Calculations with PBE in Quantum ESPRESSO yield the ionisation energy and surface energy of 7 films that contain aluminium, which the table collects.

\begin{tabular}{lrrrr}
\hline
crystal & crystal structure & film & ionisation energy (eV) & surface energy (J/m²) \\
\hline
Al2O3(110) & C2/m & 5.7 Å & 7.2 & 1.433 \\
AlN(110) & zinc blende & 15.6 Å & 5.6 & 2.224 \\
Al2Ga3P5(11-20) & R3m & 7.8 Å & 5.5 & 0.798 \\
Al2GaInN4(11-20) & P3m1 & 8.1 Å & 5.4 & 1.495 \\
AlGa2In2As5(11-20) & R3m & 8.4 Å & 5.0 & 0.467 \\
AlBN2(11-20) & R3m & 7.2 Å & 4.8 & 1.087 \\
Al2In3Sb3As2(100) & Imm2 & 8.9 Å & 4.7 & 0.420 \\
\hline
\end{tabular}

The highest ionisation energy in the table belongs to Al2O3(110), the lowest ionisation energy to Al2In3Sb3As2(100). As a tendency, the ionisation energy is higher in those crystals whose surface energy is higher. The tendency does not hold for AlN(110) and Al2O3(110). Although AlN(110) has a higher surface energy (2.224 J/m², compared with 1.433 J/m²), its ionisation energy is lower: 5.6 eV against 7.2 eV. A mean ionisation energy of 5.0 eV is found for the 3 crystals that contain indium, compared with 5.8 eV for the rest.